Minimum direct gap and effective hole mass across a set of crystals of four elements

The table below lists the minimum direct gap and effective hole mass of 8 crystals of four elements, which I calculated with SCAN in VASP. The structures were not relaxed in these runs, as that had already been done with r2SCAN+D3(BJ).

```
crystal	minimum direct gap (eV)	hole mass (mₑ)
BiSb3Te2Se4 (Pm)	0.53	0.3
Ga2In2Se3S (P3m1)	0.97	0.3
GeSnSe3S (Pm)	0.52	0.5
ZrHfTi2S8 (P2/m)	0.56	0.7
WMoSe2S2 (Cm)	1.61	0.8
AlB3PN3 (Pmm2)	1.93	0.9
W2Mo2TeSe7 (Pm)	1.22	1.0
ZnCdBr2Cl2 (Cm)	3.91	1.1
```

Taking only the 5 crystals that contain selenium, I got a mean effective hole mass of 0.6 mₑ. The others gave a mean of 0.9 mₑ. Crystals with a larger minimum direct gap mostly had a larger effective hole mass as well. Ga2In2Se3S and GeSnSe3S did not fit this. The minimum direct gap of Ga2In2Se3S was larger (0.97 eV against 0.52 eV), but its effective hole mass was smaller, 0.3 mₑ against 0.5 mₑ.